Computed change in volume per atom and distance to the site's neighbours of point defects in crystals that contain sulfur

For 13 point defects in crystals that contain sulfur, the change in volume per atom and distance to the site's neighbours were computed at the PET-OMAD-S level with UPET. The values are given in the table.

```
crystal     crystal structure                                                               defect  change in volume (%)  mean distance to neighbours (Å)
Cd3HgSe2S2               Pmm2                                            P-doped, cell of 32 atoms                 −0.10                            2.452
Co3S4                   Fd-3m                                                             6.25% Se                  1.06                            2.288
TiS2                 I4_1/amd                                           In-doped, cell of 24 atoms                  3.55                            2.590
SnPb3S4                P4/mmm                                                             12.5% Bi                  3.50                            3.027
ZrMoCS                  P-6m2                                                              12.5% P                  0.16                            2.440
Pb3SeS2                  Cmmm                                                             16.7% In                 −2.26                            2.927
ZnHgTeS                  P3m1                                           Al-doped, cell of 32 atoms                 −1.01                            2.325
RhSbS                   P2_13                                                               25% Cl                  2.03                            2.558
ZrSiS                  P4/nmm  Hf-doped, −2.4% biaxial strain in the (001) plane, cell of 24 atoms                 −0.20                            2.700
HgS                    P6_3mc                                           Sb-doped, cell of 36 atoms                  1.17                            2.640
CdPbS2                 Pmn2_1                                                               25% Bi                 −1.68                            2.849
Zn2SeS                  P-4m2                                           Cl-doped, cell of 32 atoms                  1.47                            2.578
CdS                  wurtzite                                           Ca-doped, cell of 36 atoms                  1.09                            2.664
```

The largest change in volume per atom in the table was found for In-doped TiS2, at 3.55 %, and the smallest for Pb3SeS2 with 16.7% In, at −2.26 %. The change in volume per atom and the distance to the site's neighbours did not follow each other in any evident way.